Table of mean nearest-neighbour distance and band gap: crystals of space group I4/mcm

SIESTA calculations with revPBE gave the mean nearest-neighbour distance and band gap of the 7 crystals of space group I4/mcm set out in the table.

| crystal | mean nearest-neighbour distance (Å) | band gap (eV) |
|---|---|---|
| Na2Au | 3.05 | 0.000 |
| Na2Hg | 3.15 | 0.000 |
| Na2Zn | 3.07 | 0.000 |
| PdPbF4 | 2.13 | 0.765 |
| SrPdF4 | 2.12 | 0.951 |
| BaPdF4 | 2.14 | 1.145 |
| SrTiO3 | 2.14 | 1.779 |

Of the crystals listed, Na2Hg has the largest mean nearest-neighbour distance, at 3.15 Å, whilst SrPdF4 has the smallest, at 2.12 Å. Mean nearest-neighbour distance and band gap broadly run against each other here: a larger mean nearest-neighbour distance usually comes with a smaller band gap. It does not hold for SrTiO3 against SrPdF4: mean nearest-neighbour distance 2.14 Å against 2.12 Å, but band gap 1.779 eV against 0.951 eV, so the band gap of SrTiO3 is larger. Although the mean nearest-neighbour distance of PdPbF4 (2.13 Å) is close to that of SrTiO3 (2.14 Å), the band gap is quite different, 0.765 eV for PdPbF4 and 1.779 eV for SrTiO3.